## Project table of crystals that contain aluminium with bulk modulus, Debye temperature and Poisson's ratio

What follows are 10 crystals that contain aluminium with their bulk modulus, Debye temperature and Poisson's ratio. Every value comes from our own LDA calculations in CP2K 2026.2.

| crystal | structure | bulk modulus (GPa) | elastic Debye temperature (K) | Poisson's ratio |
|---|---|---|---|---|
| InAlSb2 | P-4m2 | 51.5 | 241.21 | 0.28 |
| Al2GaInSb4 | P-4m2 | 53.9 | 258.92 | 0.27 |
| AlInBSb3 | Cc | 62.5 | 286.17 | 0.26 |
| Al3Sb2P | Imm2 | 65.1 | 347.28 | 0.26 |
| AlIn4AsP4 | Imm2 | 71.7 | 313.19 | 0.29 |
| AlAs | zinc blende | 74.3 | 394.81 | 0.26 |
| AlGaPN | R3m | 114.5 | 515.64 | 0.29 |
| ScAlN2 | P-4m2 | 175.3 | 611.19 | 0.35 |
| AlGaO3 | cubic perovskite | 189.4 | 608.74 | 0.32 |
| YAlO3 | cubic perovskite | 228.0 | 827.64 | 0.21 |

No crystal in the table has a bulk modulus above that of YAlO3 (228.0 GPa) or below that of InAlSb2 (51.5 GPa). On the whole, the Debye temperature goes up as the bulk modulus goes up. Expect some exceptions. For AlIn4AsP4 and Al3Sb2P the rule breaks down. The bulk modulus is 71.7 GPa for AlIn4AsP4 and 65.1 GPa for Al3Sb2P, while the Debye temperature is 313.19 K for AlIn4AsP4 and 347.28 K for Al3Sb2P, so the Debye temperature of AlIn4AsP4 is lower. Averaged over the 4 crystals that contain antimony, the bulk modulus is 58.2 GPa, compared with 142.2 GPa for the remaining ones.